## Maximum atomic spin moment and density of states near the Fermi level in point defects in crystals that contain nickel

The values in the following table are the maximum atomic spin moment and density of states near the Fermi level of 11 point defects in crystals that contain nickel. I obtained them from PBE calculations carried out in VASP. The structures used here had been relaxed beforehand with PBEsol, not with the method of the calculations themselves.

```
crystal      crystal structure                                                defect  max. spin moment of an atom (μB)  DOS within 0.4 eV of the Fermi level (states/eV per atom)
Ni                         fcc                            Pd-doped, cell of 27 atoms                              0.66                                                      1.471
FeNiP                    P-62m                                              16.7% As                              1.37                                                      0.638
Co3Ni3Pt2                 Pmmm                                              16.7% Pd                              1.85                                                      1.209
Ni2Pd2SiGe3                 Pm       12.5% Mn, +3% biaxial strain in the (001) plane                              2.00                                                      0.341
FeNi2Ge                 P4/mmm                                                25% Bi                              2.12                                                      0.890
FeCo2Ni                  I-4m2            Co vacancy (site 1 of 2), cell of 31 atoms                              2.64                                                      1.017
Fe7Co4Ni3               P4/mmm                                              14.3% Cu                              2.76                                                      0.909
NiTe2                CdI2 type                            Mn-doped, cell of 27 atoms                              2.76                                                      0.551
FeNi6Pt                 P4/mmm  Ni vacancy (next to 8 Ni and 4 Pt), cell of 31 atoms                              2.82                                                      1.163
CoNiPd2                   Pmm2                                                25% Fe                              3.00                                                      1.125
MnAlNi2                Heusler                                                25% Cr                              3.21                                                      0.777
```

In this table the maximum atomic spin moment and the density of states near the Fermi level show no clear relation. Of the crystals listed, Pd-doped Ni has the highest density of states near the Fermi level, 1.471 states/eV per atom, and Ni2Pd2SiGe3 with 12.5% Mn the lowest, 0.341 states/eV per atom.